### Calculated shear modulus and bulk modulus for crystals that contain phosphorus

The table lists shear modulus and bulk modulus for 8 crystals that contain phosphorus, calculated with PBE in CP2K. Mean atomic mass comes from the formula alone, not from the calculations.

```
crystal           mean atomic mass (u)  shear modulus (GPa)  bulk modulus (GPa)
In2AsP (R3m)                      83.9                   27                53.5
Zn2Ge2As3P (C2)                   66.5                   36                61.4
GaInP2 (P3m1)                     61.6                   37                65.5
AlInP2 (P-4m2)                    50.9                   39                70.0
YPbPS (P4/mmm)                    89.8                   43                70.5
InBP2 (R3m)                       46.9                   42                79.2
Al4PN3 (P-43m)                    22.6                   86               145.8
BP (zinc blende)                  20.9                  164               161.1
```

Of all entries, BP has the highest bulk modulus at 161.1 GPa, while In2AsP has the lowest at 53.5 GPa. As a rule, though not without exceptions, a crystal with a higher bulk modulus also has a higher shear modulus. The comparison between InBP2 and YPbPS breaks the pattern. The bulk modulus is 79.2 GPa for InBP2 and 70.5 GPa for YPbPS, but the shear modulus of InBP2, 42 GPa, is lower than the 43 GPa found for YPbPS. Mean bulk modulus: 67.0 GPa for the 4 crystals that contain indium, 109.7 GPa for the rest.